### Maximum atomic spin moments of crystals that contain platinum

The following table holds calculated values. It gives the maximum atomic spin moments for 6 crystals that contain platinum. The calculations used LAK in VASP 6.6.1. The structures used here were not relaxed with the same method. Their relaxation had been done with r2SCAN. The column for mean atomic mass needs no calculation. It is taken from the chemical formula.

```
crystal              max. spin moment of an atom (μB)  mean atomic mass (u)
Mg2Co3Pt3C2 (P-4m2)                               1.9                    83
Fe3Pt (Cu3Au type)                                3.1                    91
CoPtMo2 (P3m1)                                    1.9                   111
Al6CoNi4Pt (P4/mmm)                               0.8                    54
Al6CoPtRh4 (P4/mmm)                               1.0                    69
Al6CoAg4Pt (P4/mmm)                               1.1                    71
```

In most cases, the crystal with the higher mean atomic mass also has the larger maximum atomic spin moment. CoPtMo2 and Fe3Pt form an exception. CoPtMo2 has the higher mean atomic mass of the two, with 111 u against 91 u. Its maximum atomic spin moment, however, is smaller, with 1.9 μB against 3.1 μB.